Computed surface energy, electron affinity and minimum direct gap of selected films that contain rubidium

Below are the surface energy, electron affinity and minimum direct gap of 8 films that contain rubidium. They were calculated, not measured. The method was PBEsol, and the program was VASP.

| crystal | crystal structure | film | surface energy (J/m²) | electron affinity (eV) | minimum direct gap (eV) |
|---|---|---|---|---|---|
| RbKS3(100) | Cmc2_1 | 14.7 Å | 0.3 | 3.3 | 1.3 |
| RbAuS(100) | Cmcm | 9.9 Å | 0.2 | 2.3 | 1.8 |
| RbLiSe(100) | P4/nmm | 16.0 Å | 0.4 | 1.9 | 2.2 |
| Rb3I2Br(110) | P4/mmm | 12.1 Å | 0.1 | 1.7 | 3.3 |
| Cs2RbI3(110) | I4/mmm | 11.3 Å | 0.1 | 1.6 | 3.9 |
| RbO(010) | Immm | 11.9 Å | 0.3 | 1.4 | 1.2 |
| CsRbO2(100) | Imm2 | 6.3 Å | 0.4 | 1.3 | 0.7 |
| Rb2CaH4(001) | I4/mmm | 14.6 Å | 0.1 | 1.0 | 3.0 |

Where the minimum direct gap is larger, the surface energy is mostly lower. Compare RbLiSe(100) with RbKS3(100). RbLiSe(100) has the larger minimum direct gap of the two, 2.2 eV against 1.3 eV. Its surface energy is still higher, 0.4 J/m² against 0.3 J/m². This pair is an exception.